Table of density of states near the Fermi level and Fermi velocity for crystals that contain phosphorus

The following table gives density of states near the Fermi level and Fermi velocity for 6 crystals that contain phosphorus. The values were obtained with WC, as implemented in GPAW. Structural relaxation was done separately, with PBE, before these calculations. Unlike the other columns, the mean atomic mass requires no calculation beyond the formula. Whether every crystal listed here can be synthesized is not established by these calculations. Some are known only as hypothetical structures.

| crystal | structure | DOS within 0.2 eV of the Fermi level (states/eV per atom) | mean atomic mass (u) | mean Fermi velocity (×10⁵ m/s) |
|---|---|---|---|---|
| ZnSiAsP | R3m | 0.261 | 49.84 | 4.2 |
| Nb2PC | P3m1 | 0.627 | 57.20 | 3.7 |
| ZnGeAsP | R3m | 0.229 | 60.98 | 4.4 |
| GaInSbP | R3m | 0.158 | 84.32 | 3.7 |
| GaInSbP | P3m1 | 0.171 | 84.32 | 3.5 |
| ZnPbAsP | R3m | 0.188 | 94.62 | 4.8 |

No clear link between the density of states near the Fermi level and the Fermi velocity is apparent in these data. In this set, GaInSbP (P3m1) has the lowest Fermi velocity, 3.5 ×10⁵ m/s, and ZnPbAsP the highest, 4.8 ×10⁵ m/s.